## Density of states near the Fermi level and Fermi velocity for a set of crystals of two elements

This table holds calculated density of states near the Fermi level and Fermi velocity for 13 crystals of two elements. The calculations were done in Elk at the PBE+SOC level. All structures come from a preceding relaxation carried out with PBE. The mean atomic mass column needs no calculation, since it follows from the formula alone.

| crystal | structure | mean atomic mass (u) | DOS within 0.2 eV of the Fermi level (states/eV per atom) | mean Fermi velocity (×10⁵ m/s) |
|---|---|---|---|---|
| Al2Ni | I4/mmm | 37.6 | 0.271 | 7.79 |
| Ag3Hg | Cu3Au type | 131.1 | 0.288 | 11.42 |
| MgAg3 | Cu3Au type | 87.0 | 0.298 | 11.94 |
| GaGe | NiAs type | 71.2 | 0.452 | 11.15 |
| NbC | zinc blende | 52.5 | 0.500 | 5.33 |
| Co2P | antifluorite | 49.6 | 0.547 | 4.69 |
| ZnNi | CsCl type | 62.0 | 0.608 | 4.65 |
| RuSi2 | fluorite | 52.4 | 0.761 | 5.41 |
| TaGe | zinc blende | 126.8 | 0.876 | 3.44 |
| TiSi2 | fluorite | 34.7 | 1.145 | 3.37 |
| ZrGa | WC type | 80.5 | 1.220 | 3.28 |
| FePd | CsCl type | 81.1 | 1.468 | 2.30 |
| YZr | WC type | 90.1 | 1.500 | 2.54 |

The Fermi velocity ranges from 2.30 ×10⁵ m/s for FePd to 11.94 ×10⁵ m/s for MgAg3. As a rule, the density of states near the Fermi level is lower where the Fermi velocity is higher, though the rule is not strict. One exception is MgAg3. Its Fermi velocity is higher than that of Al2Ni (11.94 ×10⁵ m/s against 7.79 ×10⁵ m/s), and still its density of states near the Fermi level, at 0.298 states/eV per atom, is higher than that of Al2Ni, at 0.271 states/eV per atom.